Calculated volume per atom, shear modulus and bulk modulus for 17 crystals that contain tungsten follow. Method: EAM, program: LAMMPS. Atomic masses were taken from the formulas. They are not calculation output.

```
crystal    structure  volume per atom (Å³)  shear modulus (GPa)  mean atomic mass (u)  bulk modulus (GPa)
Pt6WMo2         C2/m                 15.62                   27                   172                 203
Ti2TaCo8W       P3m1                 12.98                   64                    78                 183
Ta5Pt2W        P-4m2                 17.78                   64                   185                 198
TiCu4W         F-43m                 13.23                   66                    81                 154
Ta3W           Fm-3m                 17.34                   83                   182                 218
Ta2Ag3W3        R-3m                 17.02                   84                   155                 248
Ta5W3           Cmm2                 17.08                   92                   182                 230
TaFe8W3         P3m1                 12.86                   98                    98                 246
ZrW2Mo          P2/m                 17.00                  106                   139                 231
TaW3            Ama2                 17.06                  110                   183                 241
TaWMo2          Cmm2                 16.19                  114                   139                 258
TaW2Mo          C2/m                 16.26                  123                   161                 265
TiW4            C2/m                 16.25                  124                   157                 240
TaW3            P2/m                 16.29                  130                   183                 278
WMo3           Fm-3m                 15.76                  132                   118                 300
TaW7            Cmmm                 16.07                  143                   183                 293
W3Mo           Fm-3m                 15.89                  147                   162                 292
```

As a rule, the bulk modulus is higher in crystals whose shear modulus is higher. Compare TiCu4W and Pt6WMo2: shear modulus is 66 GPa and 27 GPa, bulk modulus is 154 GPa and 203 GPa. So TiCu4W has the higher shear modulus but the lower bulk modulus.

Likewise, ZrW2Mo does not follow the tendency when set against Ta2Ag3W3. Its shear modulus is higher (106 GPa compared with 84 GPa), and still its bulk modulus is lower (231 GPa compared with 248 GPa). The highest bulk modulus in the table belongs to WMo3 (300 GPa), the lowest to TiCu4W (154 GPa).